Surface energy and band gap in a set of films that contain aluminium

The following table covers 7 films that contain aluminium. Their surface energy and band gap are not measured values but results of PBEsol calculations that I carried out with VASP.

| crystal | crystal structure | film | surface energy (J/m²) | band gap (eV) |
|---|---|---|---|---|
| NbAlO4(010) | Pnc2 | 9.2 Å | 1.895 | 2.834 |
| AlAg3(100) | I4/mmm | 8.0 Å | 1.238 | 0.000 |
| CaLaAlO4(100) | I4mm | 3.7 Å | 1.125 | 3.200 |
| Al3Ru2(001) | I4/mmm | 14.2 Å | 1.456 | 0.000 |
| AlGa4As3P2(100) | I-4m2 | 7.9 Å | 0.763 | 0.986 |
| AlIn4As2P3(11-20) | R3m | 4.2 Å | 0.517 | 1.724 |
| Al6Ni(11-20) | R-3m | 4.2 Å | 1.333 | 0.000 |

Across this set, the surface energy gives no reliable indication of the band gap. NbAlO4(010) has the highest surface energy in the table, at 1.895 J/m², while AlIn4As2P3(11-20) has the lowest, at 0.517 J/m².